### Calculated distance to the site's neighbours and maximum gap near the Fermi level of point defects in crystals that contain silicon

The following table contains the distance to the site's neighbours and maximum gap near the Fermi level of 8 point defects in crystals that contain silicon. All values are calculated, using PBEsol in GPAW.

```
crystal	crystal structure	defect	mean distance to neighbours (Å)	max. gap near the Fermi level (eV)
SiO2	P4_32_12	Sb-doped, cell of 24 atoms	1.97	3.184
Si3N4	P6_3/m	Ce-doped, cell of 28 atoms	2.12	1.184
ZnSiN2	P3m1	25% In, −0.75% biaxial strain in the (0001) plane	2.09	0.960
Si3Ge	Cm	2.78% B	2.08	0.379
SiGe2	I-4m2	25% Sb	2.61	0.350
Si3Ge2	C2/m	In-doped, cell of 30 atoms	2.54	0.281
Si11Ge	Pmm2	P-doped, cell of 24 atoms	2.34	0.241
Si9Ge7	Pm	P-doped, cell of 32 atoms	2.38	0.239
```

The largest maximum gap near the Fermi level in the table belongs to Sb-doped SiO2, at 3.184 eV. The smallest belongs to P-doped Si9Ge7, at 0.239 eV. Crystals with a larger maximum gap near the Fermi level tend to have a smaller distance to the site's neighbours. Ce-doped Si3N4 and Si3Ge with 2.78% B run against this tendency. Ce-doped Si3N4 has the larger maximum gap near the Fermi level of the two (1.184 eV against 0.379 eV), yet its distance to the site's neighbours is larger (2.12 Å against 2.08 Å).